Point defects in crystals that contain gallium: outward shift of the neighbours, maximum gap near the Fermi level and defect formation energy

The table lists the outward shift of the neighbours, maximum gap near the Fermi level and defect formation energy of 15 point defects in crystals that contain gallium, calculated with PBE in VASP.

| crystal | crystal structure | defect | mean outward shift of neighbours (Å) | max. gap near the Fermi level (eV) | defect formation energy (eV) |
|---|---|---|---|---|---|
| Al3Ga2In3N8 | P3m1 | Al-on-In antisite (site 1 of 3), cell of 48 atoms | -0.218 | 0.5 | -3.5 |
| AlGa2P3 | P3m1 | Al-on-Ga antisite (site 1 of 2), cell of 54 atoms | -0.005 | 1.6 | -0.4 |
| GaInCu2S4 | I-4 | Ga-on-In antisite, cell of 32 atoms | -0.149 | 0.3 | -0.3 |
| Al3GaSb2P2 | P-4m2 | Al-on-Ga antisite, cell of 32 atoms | 0.005 | 0.9 | 0.0 |
| GaTlSeS | – | S-on-Se antisite, sheet, cell of 36 atoms | -0.001 | 0.5 | 0.0 |
| AlGaInP3 | Imm2 | In-on-Ga antisite, cell of 30 atoms | 0.143 | 1.4 | 0.4 |
| Al2GaIn2P5 | Cm | In-on-Al antisite (site 1 of 2), cell of 30 atoms | 0.148 | 1.4 | 0.8 |
| Al2GaIn3N6 | P3m1 | N vacancy (next to 1 Al and 3 In), cell of 35 atoms | 0.035 | 0.6 | 1.6 |
| GaInN2 | R3m | N vacancy (next to 3 Ga and 1 In), cell of 27 atoms | 0.065 | 1.3 | 2.1 |
| GaP | R-3m | P-on-Ga antisite, cell of 28 atoms | 0.045 | 0.4 | 2.7 |
| GaN | wurtzite | N vacancy, +4.5% biaxial strain in the (0001) plane, cell of 35 atoms | -0.002 | 1.8 | 3.3 |
| Al3GaO6 | R3 | O vacancy (site 2 of 2), cell of 39 atoms | -0.026 | 2.8 | 6.4 |
| AlGa4InN6 | P3m1 | Ga vacancy (site 2 of 4), cell of 35 atoms | 0.252 | 0.4 | 6.9 |
| AlGa3O6 | R3 | Ga vacancy (site 3 of 3), cell of 39 atoms | 0.161 | 2.9 | 8.6 |
| AlGaCu2O4 | P-3m1 | Al vacancy, cell of 31 atoms | 0.167 | 0.8 | 9.2 |

The outward shift of the neighbours generally follows the defect formation energy. A higher defect formation energy usually comes with a larger outward shift of the neighbours, though not in every case. The O vacancy in Al3GaO6 and the In-on-Ga antisite in AlGaInP3 go against this tendency. The defect formation energy of the O vacancy in Al3GaO6 is higher (6.4 eV against 0.4 eV), while its outward shift of the neighbours is smaller: -0.026 Å against 0.143 Å. Likewise, the outward shift of the neighbours of the N vacancy in GaN is smaller than that of the In-on-Al antisite in Al2GaIn2P5 (-0.002 Å and 0.148 Å), even though the N vacancy in GaN has a higher defect formation energy (3.3 eV and 0.8 eV). The largest outward shift of the neighbours in the table belongs to the Ga vacancy in AlGa4InN6 (0.252 Å), the smallest to the Al-on-In antisite in Al3Ga2In3N8 (-0.218 Å).

Defect energies here are for neutral defects, with atoms exchanged with the pure elements.